# Crystals that contain nickel: formation energy and Fermi velocity

This table covers 9 crystals that contain nickel. It shows the formation energy and Fermi velocity of each. The values were computed with revPBE, using SIESTA 5.4.2.

```json
[
  {"crystal": "FeNi (P4/mmm)", "formation energy (eV/atom)": -0.08, "mean Fermi velocity (×10⁵ m/s)": 4.5},
  {"crystal": "ZnNiRu2 (P4/mmm)", "formation energy (eV/atom)": 0.13, "mean Fermi velocity (×10⁵ m/s)": 2.9},
  {"crystal": "FeNi (CsCl type)", "formation energy (eV/atom)": 0.04, "mean Fermi velocity (×10⁵ m/s)": 2.7},
  {"crystal": "CoNiPBr (P3m1)", "formation energy (eV/atom)": 0.10, "mean Fermi velocity (×10⁵ m/s)": 2.6},
  {"crystal": "AlNiCu2 (F-43m)", "formation energy (eV/atom)": -0.27, "mean Fermi velocity (×10⁵ m/s)": 7.8},
  {"crystal": "Al2NiRh (P4/mmm)", "formation energy (eV/atom)": -0.86, "mean Fermi velocity (×10⁵ m/s)": 4.5},
  {"crystal": "NiMo (P4/mmm)", "formation energy (eV/atom)": 0.01, "mean Fermi velocity (×10⁵ m/s)": 3.7},
  {"crystal": "NiW (CsCl type)", "formation energy (eV/atom)": 0.35, "mean Fermi velocity (×10⁵ m/s)": 2.9},
  {"crystal": "FeNi (R-3m)", "formation energy (eV/atom)": -0.01, "mean Fermi velocity (×10⁵ m/s)": 3.3}
]
```

The Fermi velocity mostly falls as the formation energy grows. A few crystals may break this pattern. An exception: NiW has a formation energy of 0.35 eV/atom, above the 0.10 eV/atom of CoNiPBr. Its Fermi velocity, 2.9 ×10⁵ m/s, is higher than the 2.6 ×10⁵ m/s of CoNiPBr.